Listed below are 12 films that contain aluminium together with their band gap and ionisation energy. The values come from PBE calculations performed in Quantum ESPRESSO.

```
crystal          crystal structure                     film  band gap (eV)  ionisation energy (eV)
Al2PN(11-20)                  P3m1                    8.7 Å          1.118                     5.1
AlH3(11-20)                   R-3c                    6.7 Å          2.232                     6.5
Sc4AlN5(110)                I4/mmm                    8.9 Å          0.460                     3.6
AlGaInAs3(010)                   –  10 Å, As at the surface          0.807                     5.0
Sc2AlInN4(010)                C2/m                    6.4 Å          0.493                     3.9
Al2Ga3InN6(100)                  –  10 Å, In at the surface          1.468                     5.5
AlGaO3(100)                   C2/m                   11.9 Å          3.100                     7.1
AlCuTe2(110)                 I-42d                   10.8 Å          0.942                     5.0
AlBN2(010)                      Cm                    4.0 Å          1.150                     4.8
VAlO4(100)                   I-4m2                    5.5 Å          0.816                     7.3
AlInS3(11-20)                  R3c                    6.4 Å          1.200                     6.1
AlGaIn2N4(010)                  Cm                    8.4 Å          0.816                     5.3
```

The band gap is largest for AlGaO3(100) and smallest for Sc4AlN5(110), with values of 3.100 eV and 0.460 eV respectively. There is a general tendency for the band gap to increase along with the ionisation energy, with some departures from it. VAlO4(100) and Al2Ga3InN6(100) run counter to this tendency. VAlO4(100) has the higher ionisation energy of the two, 7.3 eV against 5.5 eV, but a smaller band gap, 0.816 eV against 1.468 eV.